Summary of elastic constant C33, effective electron mass and bulk modulus for crystals that contain potassium

Calculations with r2SCAN in GPAW 26.7.0 were carried out for 6 crystals that contain potassium, and the resulting elastic constant C33, effective electron mass and bulk modulus are collected below. Unlike the other values, the mean atomic mass was not calculated but taken from the formula.

| crystal | structure | C33 (GPa) | electron mass (mₑ) | mean atomic mass (u) | bulk modulus (GPa) |
|---|---|---|---|---|---|
| KSnSb | P6_3mc | 34.09 | 0.1 | 93.19 | 24.43 |
| CsKMgSe2 | P-4m2 | 47.81 | 0.3 | 70.85 | 25.95 |
| K2IBr | P4/mmm | 34.95 | 0.4 | 71.25 | 14.19 |
| CsKMgTe2 | P-4m2 | 38.10 | 0.3 | 90.30 | 20.58 |
| RbKH2 | P4/mmm | 54.01 | 0.5 | 31.65 | 16.24 |
| KSnAs | P6_3mc | 43.01 | 0.1 | 77.58 | 29.28 |

- Crystals with a higher mean atomic mass tend to have a lower elastic constant C33, though not without exceptions.
- An exception is seen for CsKMgTe2 and K2IBr: CsKMgTe2 has the higher mean atomic mass of the two (90.30 u against 71.25 u), yet its elastic constant C33 is higher (38.10 GPa against 34.95 GPa).
- Although the mean atomic mass is almost equal for CsKMgSe2 and K2IBr (70.85 u against 71.25 u), the elastic constant C33 differs clearly, at 47.81 GPa and 34.95 GPa.
- For RbKH2, an elastic constant C33 of 54.01 GPa is obtained, the highest in the table. The lowest, 34.09 GPa, is obtained for KSnSb.